Densities of states near the Fermi level in a set of crystals of three elements

For 8 crystals of three elements the calculated densities of states near the Fermi level are given below. The calculations used optB88-vdW and were run in SIESTA. The structures used here come from earlier relaxations with r2SCAN. The mean atomic mass needs no calculation, since it follows from the formula of each crystal.

| crystal | structure | DOS within 0.2 eV of the Fermi level (states/eV per atom) | mean atomic mass (u) |
|---|---|---|---|
| YPd2Ge2 | I4/mmm | 0.50 | 89.4 |
| SrPd2Ge2 | I4/mmm | 0.55 | 89.1 |
| TiTaSi | Ima2 | 0.61 | 85.6 |
| Ga5GeSn2 | P3m1 | 0.44 | 82.3 |
| Ta2NbC3 | P-3m1 | 0.33 | 81.8 |
| MgGaIn2 | I-4m2 | 0.38 | 80.9 |
| Al5GeSn2 | P3m1 | 0.41 | 55.6 |
| Ti2Nb3N5 | C2/m | 0.43 | 44.4 |

In most pairs of crystals, the one with the higher mean atomic mass also has the higher density of states near the Fermi level. Ta2NbC3 and Ti2Nb3N5 go against this tendency. Ta2NbC3 has the higher mean atomic mass (81.8 u against 44.4 u), yet its density of states near the Fermi level is lower (0.33 states/eV per atom against 0.43 states/eV per atom). The density of states near the Fermi level is highest for TiTaSi, with 0.61 states/eV per atom, and lowest for Ta2NbC3, with 0.33 states/eV per atom.